Computed volume per atom and minimum direct gap, crystals that contain zinc

I used the unnamed code with r2SCAN+D4 to calculate the volume per atom and minimum direct gap of the 14 crystals that contain zinc in this table. Unlike the other columns, the mean atomic mass follows directly from the formula.

| crystal | structure | volume per atom (Å³) | minimum direct gap (eV) | mean atomic mass (u) |
|---|---|---|---|---|
| ZnCdTe2 | P3m1 | 31.458 | 1.3 | 108.25 |
| ZnHgSe2 | Pna2_1 | 25.567 | 0.5 | 105.98 |
| Zn2GaAgSe4 | I-42m | 23.474 | 1.3 | 78.03 |
| ZnSe | P6_3mc | 22.481 | 1.9 | 72.18 |
| ZnCd3O4 | C2/m | 12.073 | 0.3 | 58.33 |
| Zn3CdS4 | P3m1 | 20.697 | 2.1 | 54.60 |
| ZnS | wurtzite | 19.366 | 2.8 | 48.72 |
| InGaZnO4 | Imma | 11.413 | 2.3 | 44.85 |
| RbZnF3 | cubic perovskite | 13.768 | 6.3 | 41.57 |
| ZnO | R3m | 11.702 | 1.2 | 40.69 |
| MgZn4O5 | C2/m | 9.551 | 2.5 | 36.58 |
| MgZnO2 | P4/mmm | 9.445 | 3.8 | 30.42 |
| Mg3ZnO4 | R-3m | 9.326 | 4.2 | 25.29 |
| Mg3ZnO4 | Pm-3m | 9.338 | 4.4 | 25.29 |

The minimum direct gap ranges from 0.3 eV for ZnCd3O4 to 6.3 eV for RbZnF3. On the whole, the mean atomic mass is lower where the minimum direct gap is larger. An exception is Zn3CdS4: its minimum direct gap is larger than that of ZnO (2.1 eV against 1.2 eV), yet its mean atomic mass is higher (54.60 u against 40.69 u). Among the entries, 4 crystals contain magnesium. Their mean minimum direct gap is 3.7 eV, while the others average 2.0 eV.